Calculations with LDA in SIESTA gave density, effective electron mass and mean nearest-neighbour distance for 12 crystals of three elements, as tabulated below.

| crystal | structure | density (g/cm³) | electron mass (mₑ) | mean nearest-neighbour distance (Å) |
|---|---|---|---|---|
| Cd3Se2S | Cmc2_1 | 5.55 | 0.077 | 2.54 |
| GaIn5P6 | P3m1 | 4.77 | 0.085 | 2.48 |
| GaAlAs2 | R3m | 4.53 | 0.062 | 2.45 |
| Al3Ga4As7 | C2 | 4.65 | 0.068 | 2.45 |
| Ag8SO3 | F-43m | 6.98 | 0.457 | 2.05 |
| TaAsO4 | Cmmm | 7.46 | 0.317 | 1.99 |
| Mg2Zn3O5 | R3m | 4.69 | 0.240 | 1.95 |
| HfSiC2 | P6_3mc | 7.48 | 0.288 | 1.94 |
| Al2CO | I-42d | 3.09 | 0.368 | 1.92 |
| SrWO4 | I4_1/a | 6.68 | 2.916 | 1.91 |
| Li8SnO6 | R-3 | 3.49 | 0.644 | 1.91 |
| MgSiN2 | R3m | 3.13 | 0.402 | 1.78 |

Effective electron mass is largest for SrWO4 (2.916 mₑ) and smallest for GaAlAs2 (0.062 mₑ). In most pairs of crystals, the one with the larger mean nearest-neighbour distance has the smaller effective electron mass. Ag8SO3 and HfSiC2 do not fit this pattern. Mean nearest-neighbour distance is larger for Ag8SO3 (2.05 Å against 1.94 Å), while its effective electron mass is larger (0.457 mₑ against 0.288 mₑ). HfSiC2 (mean nearest-neighbour distance 1.94 Å, effective electron mass 0.288 mₑ) and SrWO4 (mean nearest-neighbour distance 1.91 Å, effective electron mass 2.916 mₑ) match closely in mean nearest-neighbour distance but not in effective electron mass.